Point defects in crystals that contain carbon: defect formation energy and maximum shift of a host atom

We calculate the defect formation energy and maximum shift of a host atom of 17 point defects in crystals that contain carbon with PBEsol, using VASP 6.6.1, and collect the results in the table below.

| crystal | crystal structure | defect | defect formation energy (eV) | max. shift of a host atom (Å) |
|---|---|---|---|---|
| TiNb4CN4 | C2/m | C interstitial, cell of 31 atoms | 4.36 | 1.31 |
| GeSiC2 | P3m1 | C-on-Si antisite (site 2 of 2), cell of 32 atoms | 4.28 | 0.22 |
| Nb2PC | P6_3/mmc | P-on-C antisite, cell of 32 atoms | 1.01 | 0.16 |
| MgCN2 | R-3m | Mg vacancy, cell of 31 atoms | 6.81 | 0.17 |
| Si3Sn2C | P3m1 | Si interstitial, cell of 25 atoms | 2.24 | 1.59 |
| AlInTeC | R3m | C vacancy, cell of 27 atoms | -0.18 | 0.73 |
| TaSiC2 | P6_3mc | C vacancy (next to 3 Si and 1 Ta), cell of 31 atoms | 1.82 | 0.32 |
| Ta3NbC4 | Pmmm | C vacancy (site 1 of 3), cell of 31 atoms | 0.59 | 0.07 |
| Ti8C5 | R-3m | C vacancy (site 2 of 3), cell of 25 atoms | -0.27 | 0.05 |
| Zr2Hf3CN4 | Cm | Hf vacancy (site 2 of 3), cell of 29 atoms | 4.27 | 0.15 |
| Si3C | R-3m | Si vacancy (next to 3 C), cell of 31 atoms | 3.84 | 0.20 |
| Zr2Hf2CN3 | P-3m1 | Zr vacancy, cell of 31 atoms | 5.22 | 0.11 |
| Sr2Li2TeC | Pmn2_1 | Li vacancy (11-fold site), cell of 23 atoms | 1.18 | 0.25 |
| TaC | P6_3mc | Ta vacancy (site 2 of 3), cell of 35 atoms | 4.68 | 0.40 |
| Si2GeSnC2 | P3m1 | Sn vacancy, cell of 23 atoms | 3.75 | 0.18 |
| Si4PbC5 | I-4 | Si interstitial, cell of 31 atoms | 7.47 | 0.98 |
| Si9GeC2 | Pm | Si-on-C antisite (site 1 of 2), cell of 24 atoms | 0.25 | 0.37 |

The Si interstitial in Si4PbC5 shows the highest defect formation energy in the table, at 7.47 eV, while the C vacancy in Ti8C5 has the lowest, at -0.27 eV. Sorting by defect formation energy does not bring the maximum shift of a host atom values into any clear order.

The defect formation energy of the C interstitial in TiNb4CN4 (4.36 eV) is close to that of the C-on-Si antisite in GeSiC2 (4.28 eV), while their maximum shifts of a host atom differ clearly: 1.31 Å against 0.22 Å. On average, the defect formation energy comes to 5.17 eV for the 4 crystals that contain nitrogen and to 2.36 eV for the rest.